Calculations with optB88-vdW in CP2K give the band gap and volume per atom of the 12 crystals that contain oxygen listed below.

```
crystal	structure	band gap (eV)	volume per atom (Å³)
ZrO2	P4_2/nmc	3.983	11.4
SrO	rock salt	3.315	17.4
Ba2SnO4	I4/mmm	2.267	17.2
HfTi3O8	C222	2.206	12.2
PbO	Pmn2_1	1.807	20.7
Ga2O3	R3m	1.625	10.7
GeO	Pnma	1.617	16.8
Hf2WSiO8	P3m1	0.000	25.5
SnO2	fluorite	0.000	11.6
SnO	zinc blende	0.000	21.4
CdO	zinc blende	0.000	17.0
NiO	P4/nmm	0.000	10.5
```

For these crystals, the volume per atom and the band gap appear unrelated. Nearly the same volume per atom does not mean the same band gap, as GeO (16.8 Å³, 1.617 eV) and CdO (17.0 Å³, 0.000 eV) show. Of all entries, Hf2WSiO8 shows the largest volume per atom and NiO the smallest volume per atom.